### Table of maximum atomic spin moments for crystals of four elements

Here we list 15 crystals of four elements together with their maximum atomic spin moments. The values are results of TPSS calculations that we run in VASP. A relaxation with PBEsol provides the crystal structures for these calculations. The mean atomic mass is not a calculated result. It follows from the formula.

| crystal | structure | mean atomic mass (u) | max. spin moment of an atom (μB) |
|---|---|---|---|
| MnFe2Pd4Pt5 | Pmm2 | 130.6 | 3.805 |
| FePb2BiO6 | Fm-3m | 77.5 | 2.391 |
| MnFe2Ni5Pd4 | Pmm2 | 73.8 | 3.694 |
| Fe2Sb2PS | Pm | 69.7 | 0.650 |
| Ir2WMoO8 | P-1 | 66.0 | 1.121 |
| TiMnPb2O6 | Fm-3m | 61.3 | 2.546 |
| Ta2FeCuO7 | C2 | 53.9 | 3.905 |
| Fe2SnPbO6 | R3 | 53.4 | 3.776 |
| Sr2RuSnO6 | P4/mbm | 49.1 | 1.399 |
| Ni3Ag2SbO8 | R-3m | 45.8 | 0.890 |
| CoCu2SiS4 | I-42m | 42.8 | 2.079 |
| HfTi2MoO8 | Cmmm | 41.5 | 1.366 |
| Ca3MnReO7 | I4mm | 39.4 | 2.855 |
| TiNbCrN3 | P3m1 | 39.1 | 2.319 |
| Na2VMn3O8 | R-3m | 27.8 | 2.681 |

Across the table, maximum atomic spin moment and mean atomic mass vary without a clear pattern between them. With 3.805 μB and 3.776 μB, MnFe2Pd4Pt5 and Fe2SnPbO6 hardly differ in maximum atomic spin moment. Their mean atomic masses, 130.6 u and 53.4 u, differ clearly. For the 5 crystals that contain manganese, the mean maximum atomic spin moment is 3.116 μB. For all others it is 1.990 μB. The maximum atomic spin moment ranges from 0.650 μB for Fe2Sb2PS to 3.905 μB for Ta2FeCuO7.